# Calculated mean nearest-neighbour distance and work function for films with (100) faces

Here we list mean nearest-neighbour distance and work function for 9 films with (100) faces. The calculations used r2SCAN and were run in the unnamed code.

<table>
<tr><th>crystal</th><th>crystal structure</th><th>film</th><th>mean nearest-neighbour distance (Å)</th><th>work function (eV)</th></tr>
<tr><td>ThNi(100)</td><td>–</td><td>14 Å, Th at the surface</td><td>2.722</td><td>2.606</td></tr>
<tr><td>Ta8W(100)</td><td>I4/mmm</td><td>9.8 Å</td><td>2.748</td><td>3.801</td></tr>
<tr><td>AuSn2(100)</td><td>Pbca</td><td>3.5 Å</td><td>2.705</td><td>4.517</td></tr>
<tr><td>NiSi(100)</td><td>Pmmn</td><td>8.8 Å</td><td>2.292</td><td>4.862</td></tr>
<tr><td>YScSb(100)</td><td>P4/nmm</td><td>4.3 Å</td><td>3.038</td><td>3.408</td></tr>
<tr><td>Ag2Mo3(100)</td><td>C2/m</td><td>13.6 Å</td><td>2.522</td><td>4.002</td></tr>
<tr><td>TaW(100)</td><td>Cmmm</td><td>4.8 Å</td><td>2.643</td><td>3.641</td></tr>
<tr><td>Nb5W2(100)</td><td>I4/mmm</td><td>6.4 Å</td><td>2.664</td><td>3.743</td></tr>
<tr><td>TaNbP2(100)</td><td>Imm2</td><td>6.6 Å</td><td>2.454</td><td>4.756</td></tr>
</table>

- NiSi(100) has the largest work function in the table, 4.862 eV. ThNi(100) has the smallest work function, 2.606 eV.
- The table shows a trend. Where the mean nearest-neighbour distance is larger, the work function is mostly smaller.
- Compare Ta8W(100) and TaW(100). Ta8W(100) has the larger mean nearest-neighbour distance, 2.748 Å against 2.643 Å. But its work function is larger, 3.801 eV against 3.641 eV.
- ThNi(100) and Ta8W(100) are close in mean nearest-neighbour distance, with 2.722 Å and 2.748 Å. Still, their values of work function are far apart, 2.606 eV and 3.801 eV.